The table below lists the formation energy, mean nearest-neighbour distance and density of states near the Fermi level of 7 crystals of space group P6_3/mmc. All values were calculated with r2SCAN in VASP 6.6.1.

| crystal | formation energy (eV/atom) | mean nearest-neighbour distance (Å) | DOS within 0.2 eV of the Fermi level (states/eV per atom) |
|---|---|---|---|
| Ag3Sn | 0.02 | 2.9571 | 0.26 |
| LaAl3 | 0.23 | 2.8615 | 0.29 |
| CaCuSb | −0.79 | 2.8043 | 0.12 |
| Os3Ge | 0.53 | 2.6476 | 1.07 |
| Zr2InB | −0.53 | 2.5919 | 0.57 |
| NiSiGe | 0.48 | 2.5233 | 0.75 |
| Ti2GaB | −0.47 | 2.3573 | 0.57 |

The formation energy ranges from −0.79 eV/atom for CaCuSb to 0.53 eV/atom for Os3Ge. The table suggests a connection between density of states near the Fermi level and formation energy. Crystals with a higher density of states near the Fermi level usually show a higher formation energy as well. The tendency does not hold for every pair. Compare Zr2InB and Ag3Sn: Zr2InB has the higher density of states near the Fermi level (0.57 states/eV per atom against 0.26 states/eV per atom), while its formation energy is lower (−0.53 eV/atom against 0.02 eV/atom).